# Crystals of space group C2, computed volume per atom and band gap

For 18 crystals of space group C2, volume per atom and band gap were computed. The method was PBE, and the program was GPAW 26.7.0. The table shows the results.

| crystal | volume per atom (Å³) | band gap (eV) |
|---|---|---|
| Zr2HfO6 | 25.30 | 4.59 |
| MgSi2SnO7 | 11.67 | 3.39 |
| ZrTiGe4O12 | 14.13 | 3.27 |
| Zr3Si2GeN8 | 12.38 | 1.67 |
| Al5Sb2As3 | 25.99 | 1.32 |
| Si3Ge5Sn2C10 | 12.49 | 1.25 |
| NaCrP2S7 | 24.95 | 1.19 |
| Zn2GeP2I2 | 28.32 | 0.80 |
| PdPtF8 | 13.72 | 0.66 |
| MgScZr6Si8 | 17.79 | 0.00 |
| Sc2Ta2AlGa3Si4 | 16.63 | 0.00 |
| Si6Ge5Sn2C3 | 18.66 | 0.00 |
| Ta2NbSi4Ge2 | 15.27 | 0.00 |
| TiNbSi3Ge | 14.92 | 0.00 |
| Nb8AsP7 | 16.18 | 0.00 |
| Nb6AsP5 | 16.24 | 0.00 |
| Hf2Ta3WC6 | 11.47 | 0.00 |
| TaNb3Ge2Se2 | 17.78 | 0.00 |

Zn2GeP2I2 has the largest volume per atom in the table, 28.32 Å³. The smallest volume per atom belongs to Hf2Ta3WC6, with 11.47 Å³. The volume per atom and the band gap show no clear relation in this table. The volume per atom is almost equal for MgSi2SnO7 (11.67 Å³) and Hf2Ta3WC6 (11.47 Å³). The band gap is not: 3.39 eV for MgSi2SnO7, 0.00 eV for Hf2Ta3WC6.

The band gaps here come from PBE. Such band gaps are usually smaller than measured ones.